We take 9 titanium vacancies and compare their defect formation energy, outward shift of the neighbours and maximum shift of a host atom, calculated with PET-OMAD-S using UPET.

```
crystal   crystal structure                                                defect  defect formation energy (eV)  mean outward shift of neighbours (Å)  max. shift of a host atom (Å)
Ti6CN5                 Cmmm            Ti vacancy (site 4 of 4), cell of 23 atoms                           5.0                                  0.04                            0.1
TiTaCN                  R3m                          Ti vacancy, cell of 27 atoms                           4.5                                  0.05                            0.1
HfTi2N3               P-3m1            Ti vacancy (site 3 of 3), cell of 47 atoms                           3.8                                  0.07                            0.1
ZrTiN2                 R-3m                          Ti vacancy, cell of 27 atoms                           3.7                                  0.11                            0.1
Ti2AlMo             Heusler                          Ti vacancy, cell of 31 atoms                           2.9                                 -0.05                            0.1
TiW                  P2_1/m                          Ti vacancy, cell of 31 atoms                           2.8                                 -0.03                            0.2
ZrTiH2                 Pmmm                          Ti vacancy, cell of 31 atoms                           2.1                                 -0.08                            0.2
TiZn3            Cu3Au type                          Ti vacancy, cell of 31 atoms                           2.0                                 -0.06                            0.1
Ti3NbSi4               Pmmm  Ti vacancy (next to 8 Si and 4 Ti), cell of 31 atoms                           1.8                                 -0.05                            0.2
```

- Sort by outward shift of the neighbours and the defect formation energy mostly climbs along, though a few crystals step out of line.
- The Ti vacancy in ZrTiN2 breaks this: its outward shift of the neighbours is larger than that of the Ti vacancy in Ti6CN5, 0.11 Å against 0.04 Å, yet its defect formation energy is lower, 3.7 eV against 5.0 eV.
- Looking at defect formation energy, the range runs from 1.8 eV for the Ti vacancy in Ti3NbSi4 up to 5.0 eV for the Ti vacancy in Ti6CN5.

The defect energies are for neutral defects, with atoms exchanged with the pure elements.